# Table of band gap and electron affinity for films with (100) faces that contain oxygen

The table lists band gap and electron affinity for 10 films with (100) faces that contain oxygen. All values are calculated with LDA in VASP. Geometries come from a relaxation with PBEsol.

```
crystal       crystal structure    film  band gap (eV)  electron affinity (eV)
GeO2(100)                rutile   6.6 Å           2.23                     6.5
SiGeO4(100)             P-42_1m   4.3 Å           3.03                     5.9
SiGeN2O(100)               P2_1  19.2 Å           2.91                     4.2
HfSnO4(100)                Cmmm  13.6 Å           1.41                     6.4
GeSnO4(100)                Cmmm  12.9 Å           0.77                     7.5
AlNO4(100)                 P2_1   3.9 Å           5.04                     3.2
Al2O3(100)                 C2/m  11.5 Å           4.37                     2.9
NbAlO4(100)                P2_1  14.6 Å           2.46                     5.3
ZrO2(100)                Pca2_1  10.5 Å           3.45                     4.2
MgTa2O6(100)           P4_2/mnm   9.5 Å           3.26                     5.1
```

Band gap is largest for AlNO4(100) (5.04 eV) and smallest for GeSnO4(100) (0.77 eV). Crystals with a larger band gap mostly have a smaller electron affinity. Against the trend, MgTa2O6(100) has a larger band gap than SiGeN2O(100), 3.26 eV against 2.91 eV, while its electron affinity of 5.1 eV is larger than the 4.2 eV of SiGeN2O(100). Mean band gap: 3.96 eV for the 3 crystals that contain aluminium, 2.44 eV for the rest.